Log entry, films that contain bromine: electron affinity and band gap

For this entry we calculated the electron affinity and band gap of 11 films that contain bromine, using HSE06@PBE as implemented in GPAW 26.7.0. The atomic positions and cell shapes used here were obtained earlier with PBE.

| crystal | crystal structure | film | electron affinity (eV) | band gap (eV) |
|---|---|---|---|---|
| Ag2IBr(100) | P4/nmm | 6.4 Å | 4.648 | 1.45 |
| Cs2SnI4Br2(101) | I4/mmm | 13.6 Å | 4.928 | 1.40 |
| LaSeBr(010) | Pnma | 9.0 Å | 3.490 | 3.38 |
| BiSb2I2Br(100) | P2_1 | 8.7 Å | 3.985 | 1.82 |
| Cs2PtBr4F2(110) | – | 8 Å, F at the surface | 3.899 | 2.93 |
| Na2BrF(110) | P4/mmm | 11.2 Å | 1.828 | 6.08 |
| Li2BrCl(110) | P4/mmm | 10.7 Å | 1.316 | 6.48 |
| RbAuBr3(010) | C2/m | 7.5 Å | 5.122 | 2.20 |
| AgBr(001) | rock salt | 14.6 Å | 4.315 | 2.10 |
| NaBr(001) | rock salt | 12.1 Å | 1.991 | 5.28 |
| WSBr(001) | F-43m | 15.1 Å | 3.451 | 1.42 |

If you sort by band gap, you will see the electron affinity fall as the band gap rises for most of the crystals, though not for every one. An exception to watch for is RbAuBr3(010). Its band gap of 2.20 eV is above the 1.42 eV of WSBr(001), and still its electron affinity (5.122 eV) is larger than that of WSBr(001) (3.451 eV).